### Calculated change in volume per atom, substitution energy and distance to the site's neighbours for point defects in crystals that contain copper

Change in volume per atom, substitution energy and distance to the site's neighbours were calculated for 11 point defects in crystals that contain copper with PET-OMAD-S in UPET 0.3.1 and are collected below.

| crystal | crystal structure | defect | change in volume (%) | substitution energy (eV) | mean distance to neighbours (Å) |
|---|---|---|---|---|---|
| Ga2Cu | P4/mmm | Pb-doped, cell of 24 atoms | 3.96 | 0.998 | 2.851 |
| Al3Cu | P4/mmm | In-doped, cell of 32 atoms | 2.02 | 0.686 | 2.914 |
| TaAl5CuMo | P4/mmm | Sn-doped, cell of 32 atoms | 1.29 | 0.584 | 2.841 |
| ScGaCu2O4 | P-3m1 | Zn-doped, cell of 32 atoms | 0.89 | 1.418 | 2.114 |
| ScCu2 | I4/mmm | Li-doped, cell of 27 atoms | 0.68 | 0.523 | 2.720 |
| ZnCu2SiTe4 | I-42m | Ag-doped, cell of 32 atoms | 0.48 | 0.653 | 2.715 |
| Ga4CuRu | Pmmm | Pt-doped, cell of 24 atoms | 0.11 | -0.868 | 2.610 |
| ZnCu2GeTe4 | I-4 | Li-doped, cell of 40 atoms | -0.25 | -0.610 | 2.623 |
| KCu4S3 | P4/mmm | C-doped, cell of 32 atoms | -1.02 | 4.069 | 1.890 |
| InCuTe2 | I-42d | Si-doped, cell of 32 atoms | -1.36 | 1.392 | 2.633 |
| SrCu2O3 | Pmmn | Y-doped, cell of 48 atoms | -1.39 | -1.960 | 2.423 |

The largest change in volume per atom belongs to Pb-doped Ga2Cu (3.96 %) and the smallest to Y-doped SrCu2O3 (-1.39 %). Crystals with a larger distance to the site's neighbours mostly have a larger change in volume per atom as well. Counterexample: distance to the site's neighbours of Si-doped InCuTe2 is larger than that of Zn-doped ScGaCu2O4 (2.633 Å, 2.114 Å), yet the change in volume per atom of Si-doped InCuTe2 is smaller (-1.36 %, 0.89 %). Y-doped SrCu2O3 and C-doped KCu4S3 also go against the trend: Y-doped SrCu2O3 has the larger distance to the site's neighbours (2.423 Å vs. 1.890 Å), but its change in volume per atom is smaller (-1.39 % vs. -1.02 %). Pair Pb-doped Ga2Cu/Sn-doped TaAl5CuMo. Distance to the site's neighbours: 2.851 Å/2.841 Å, nearly equal. Change in volume per atom: 3.96 %/1.29 %, clearly apart. Averaged over the 3 crystals that contain gallium, the change in volume per atom is 1.65 %. Over the rest it is 0.06 %.